# Table of substitution energy and density of states near the Fermi level for point defects in crystals that contain tin

Each of the 6 point defects in crystals that contain tin in this table has its substitution energy and density of states near the Fermi level given, calculated with PBEsol in VASP.

| crystal | crystal structure | defect | substitution energy (eV) | DOS within 0.4 eV of the Fermi level (states/eV per atom) |
|---|---|---|---|---|
| PtSn2 | fluorite | Pb-doped, cell of 24 atoms | 0.517 | 0.366 |
| Ir5Sn7 | I4mm | In-doped, cell of 36 atoms | 0.434 | 0.400 |
| Au5Sn | R32 | Be-doped, cell of 24 atoms | 0.368 | 0.283 |
| GeSn2C | R3m | Nb-doped, cell of 28 atoms | 0.038 | 0.337 |
| GeSn | wurtzite | Ga-doped, cell of 36 atoms | -0.054 | 0.113 |
| MnCo2Sn | Heusler | Ni-doped, cell of 32 atoms | -0.068 | 0.449 |

The density of states near the Fermi level ranges from 0.113 states/eV per atom for Ga-doped GeSn up to 0.449 states/eV per atom for Ni-doped MnCo2Sn. The substitution energy and the density of states near the Fermi level vary here without any clear connection.